### Crystals of space group R3m and their band gaps

Calculations with LDA (VWN) in FLEUR MaX-R8.1 gave the band gaps of 18 crystals of space group R3m. The table shows the results. The geometries come from an earlier relaxation with rev-vdW-DF2. The formula alone gives the mean atomic mass. No calculation is needed for it.

```json
[
  {"crystal": "CaSiTe3", "mean atomic mass (u)": 90, "band gap (eV)": 0.00},
  {"crystal": "NiPtS2", "mean atomic mass (u)": 79, "band gap (eV)": 0.00},
  {"crystal": "PdBrCl", "mean atomic mass (u)": 74, "band gap (eV)": 0.00},
  {"crystal": "GePbSe3", "mean atomic mass (u)": 103, "band gap (eV)": 0.00},
  {"crystal": "PtSiSnC", "mean atomic mass (u)": 88, "band gap (eV)": 0.00},
  {"crystal": "ReTe2", "mean atomic mass (u)": 147, "band gap (eV)": 0.00},
  {"crystal": "ScGeSbTe4", "mean atomic mass (u)": 107, "band gap (eV)": 0.00},
  {"crystal": "SiPbSe3", "mean atomic mass (u)": 94, "band gap (eV)": 0.00},
  {"crystal": "GeSnBi2Te5", "mean atomic mass (u)": 139, "band gap (eV)": 0.22},
  {"crystal": "GeSb2Te3Se", "mean atomic mass (u)": 111, "band gap (eV)": 0.23},
  {"crystal": "GeBiSbSe4", "mean atomic mass (u)": 103, "band gap (eV)": 0.28},
  {"crystal": "CuBiNCl", "mean atomic mass (u)": 80, "band gap (eV)": 0.29},
  {"crystal": "GeSe", "mean atomic mass (u)": 76, "band gap (eV)": 0.43},
  {"crystal": "Ga2PI", "mean atomic mass (u)": 74, "band gap (eV)": 0.44},
  {"crystal": "AgBiNCl", "mean atomic mass (u)": 92, "band gap (eV)": 0.68},
  {"crystal": "WTe2", "mean atomic mass (u)": 146, "band gap (eV)": 0.86},
  {"crystal": "WSe2", "mean atomic mass (u)": 114, "band gap (eV)": 0.97},
  {"crystal": "PbIBr", "mean atomic mass (u)": 138, "band gap (eV)": 2.22}
]
```

The mean atomic mass and the band gap show no clear relation in this table. Compare GeSnBi2Te5 and PbIBr. Their mean atomic mass is almost equal, at 139 u and 138 u. Their band gap differs, at 0.22 eV and 2.22 eV.